For 6 crystals that contain vanadium, the densities of states near the Fermi level were determined by calculation. The method was rVV10 and the code was VASP. All structures had been optimised with r2SCAN before the present calculations. The column for mean atomic mass is taken from the formula and is not a result of the calculations.

| crystal | mean atomic mass (u) | DOS within 0.2 eV of the Fermi level (states/eV per atom) |
|---|---|---|
| TaV2 (cubic Laves) | 94.3 | 1.319 |
| ZrV2 (cubic Laves) | 64.4 | 2.021 |
| HfV2 (cubic Laves) | 93.5 | 2.265 |
| Hf3VN4 (Imm2) | 80.3 | 0.434 |
| Ta3V2C5 (C2/m) | 70.5 | 0.485 |
| V2GeC (P6_3/mmc) | 46.6 | 0.651 |

The data provide no clear evidence of a correlation between the density of states near the Fermi level and the mean atomic mass. The density of states near the Fermi level is highest for HfV2, at 2.265 states/eV per atom, and lowest for Hf3VN4, at 0.434 states/eV per atom.